Bismuth vacancies: density of states near the Fermi level, maximum shift of a host atom and outward shift of the neighbours

Listed below are the density of states near the Fermi level, maximum shift of a host atom and outward shift of the neighbours of 7 bismuth vacancies, as calculated in the unnamed code with PBEsol.

```
crystal,crystal structure,defect,DOS within 0.4 eV of the Fermi level (states/eV per atom),max. shift of a host atom (Å),mean outward shift of neighbours (Å)
YBi,rock salt,"Bi vacancy, cell of 31 atoms",0.3,0.02,0.014
IrBiO4,C2/c,"Bi vacancy, cell of 35 atoms",0.6,0.25,-0.019
Mg2BiO4,spinel,"Bi vacancy, cell of 27 atoms",0.3,0.27,0.263
TiNiBi2Se6,R3,"Bi vacancy (site 2 of 2), cell of 29 atoms",0.5,0.36,-0.086
InAu3BiSb,P2_1/m,"Bi vacancy, cell of 23 atoms",0.4,0.37,0.091
PtBi2,Pa-3,"Bi vacancy, cell of 23 atoms",0.4,0.40,-0.067
SnBi,Imm2,"Bi vacancy, +2.4% biaxial strain in the (100) plane, cell of 31 atoms",0.5,1.52,-0.205
```

The outward shift of the neighbours ranges from -0.205 Å for the Bi vacancy in SnBi to 0.263 Å for the Bi vacancy in Mg2BiO4. As a general tendency, rather than a rule, the crystals with a higher density of states near the Fermi level are those with a smaller outward shift of the neighbours. The tendency does not hold for the Bi vacancy in IrBiO4 and the Bi vacancy in TiNiBi2Se6. The density of states near the Fermi level is 0.6 states/eV per atom for the Bi vacancy in IrBiO4 and 0.5 states/eV per atom for the Bi vacancy in TiNiBi2Se6, but the outward shift of the neighbours of the Bi vacancy in IrBiO4, -0.019 Å, is larger than the -0.086 Å of the Bi vacancy in TiNiBi2Se6.